Calculated maximum atomic spin moments of crystals that contain manganese

For 7 crystals that contain manganese, the maximum atomic spin moments were calculated with r2SCAN, using GPAW, and are collected in the table below. The geometry of each crystal was taken from a previous relaxation with PBE. Unlike the other columns, the mean atomic mass comes from the formula alone and was not calculated.

```
crystal	structure	max. spin moment of an atom (μB)	mean atomic mass (u)
MnCdTe2	R3m	4.343	106
MnHgS2	P3m1	4.330	80
BaSrMnSnO6	P3m1	2.856	49
MnCdTe2	I-42d	4.321	106
LiMnO2	P-1	3.587	23
MnNi	CsCl type	3.733	57
ScMn6Ge6	P6/mmm	2.373	62
```

The maximum atomic spin moment ranges from 2.373 μB for ScMn6Ge6 to 4.343 μB for MnCdTe2 (R3m). There is a general trend in the table. When the maximum atomic spin moment is larger, the mean atomic mass is in most cases higher as well. Not every pair follows the tendency. LiMnO2 has the larger maximum atomic spin moment (3.587 μB, compared with 2.373 μB for ScMn6Ge6), yet its mean atomic mass is lower (23 u, compared with 62 u).